The table lists density, shear modulus, transverse speed of sound and longitudinal speed of sound for 10 crystals that contain ruthenium, calculated at the PBE level with VASP 6.6.1.

| crystal | structure | density (g/cm³) | shear modulus (GPa) | transverse speed of sound (km/s) | longitudinal speed of sound (km/s) |
|---|---|---|---|---|---|
| RuS2 | Pa-3 | 6.098 | 122.2 | 4.48 | 7.4 |
| Al2RhRu | Heusler | 7.950 | 117.8 | 3.85 | 6.7 |
| RuAs2 | Pnnm | 8.086 | 106.1 | 3.62 | 6.0 |
| NiRuSi2 | P2_1 | 7.280 | 95.4 | 3.62 | 6.8 |
| Al3Ru4Ge | Im-3m | 8.543 | 107.1 | 3.54 | 6.4 |
| TaCo2Ru | P4/mmm | 12.787 | 127.5 | 3.16 | 5.8 |
| AgIrRu2 | Pmmm | 13.965 | 114.3 | 2.86 | 5.1 |
| HfPtRuSi2 | I-4m2 | 11.280 | 86.5 | 2.77 | 5.3 |
| LiRu2W | Heusler | 11.850 | 88.5 | 2.73 | 5.4 |
| VRuSi | half-Heusler | 6.408 | 36.3 | 2.38 | 6.0 |

The densities span 6.098 g/cm³ (RuS2) to 13.965 g/cm³ (AgIrRu2). The density tends to run against the longitudinal speed of sound: a higher longitudinal speed of sound usually comes with a lower density. Al2RhRu and VRuSi go against this tendency: Al2RhRu has the higher longitudinal speed of sound (6.7 km/s against 6.0 km/s), yet its density is higher (7.950 g/cm³ against 6.408 g/cm³). TaCo2Ru and HfPtRuSi2 likewise break the trend. The longitudinal speed of sound of TaCo2Ru is higher, at 5.8 km/s compared with 5.3 km/s, whereas its density is higher: 12.787 g/cm³ against 11.280 g/cm³ for HfPtRuSi2.